## Table of density and volume per atom for crystals of the Cu3Au type

UPET 0.3.1 was used with PET-OMat-S to calculate the density and volume per atom of 16 crystals of the Cu3Au type. The table gives the results.

```
crystal  density (g/cm³)  volume per atom (Å³)
TaAg3             11.518                18.185
CdAu3             15.758                18.528
CuAg3              9.815                16.376
ThSn3              9.028                27.046
Zr3Ag              7.384                21.450
LaSn3              7.354                27.946
HfAl3              6.305                17.082
AlPd3              9.669                14.866
FeAu3             15.942                16.841
Ti3Cu              5.484                15.682
V3Zn               6.665                13.590
AgAs3              7.082                19.499
Mn3Ga              8.042                12.107
Mg3Zr              3.064                22.241
Ni3Sb              9.596                12.885
CrIr3             18.759                13.912
```

No clear trend links the density to the volume per atom in these crystals. Density is the mean atomic mass divided by the volume per atom. With mass in u and volume in Å³, multiplying by 1.6605 gives g/cm³.

The volume per atom is largest for LaSn3 and smallest for Mn3Ga. The values are 27.946 Å³ and 12.107 Å³. The volume per atom is almost equal for HfAl3 (17.082 Å³) and FeAu3 (16.841 Å³). The density is not: 6.305 g/cm³ for HfAl3, 15.942 g/cm³ for FeAu3.